Crystals of space group P3m1 that contain oxygen: calculated band gaps

The following values of band gaps for 7 crystals of space group P3m1 that contain oxygen are calculated, not measured. The calculations used LDA as implemented in GPAW. Unlike the other columns, the mean atomic mass is fixed by the formula and was not calculated. LDA tends to give band gaps below the measured values.

| crystal | mean atomic mass (u) | band gap (eV) |
|---|---|---|
| LuScO3 | 53.58 | 3.59 |
| MgZnO2 | 30.42 | 1.84 |
| HfTiGeO6 | 43.89 | 1.52 |
| CaZn2O3 | 36.47 | 1.22 |
| HfTiNbO6 | 46.14 | 0.00 |
| HfTiVO6 | 41.48 | 0.00 |
| ZnCoO2 | 39.08 | 0.00 |

The mean atomic mass and the band gap do not appear to be related in any consistent way here. Averaged over the 3 crystals that contain titanium, the band gap is 0.51 eV, compared with 1.66 eV for the others.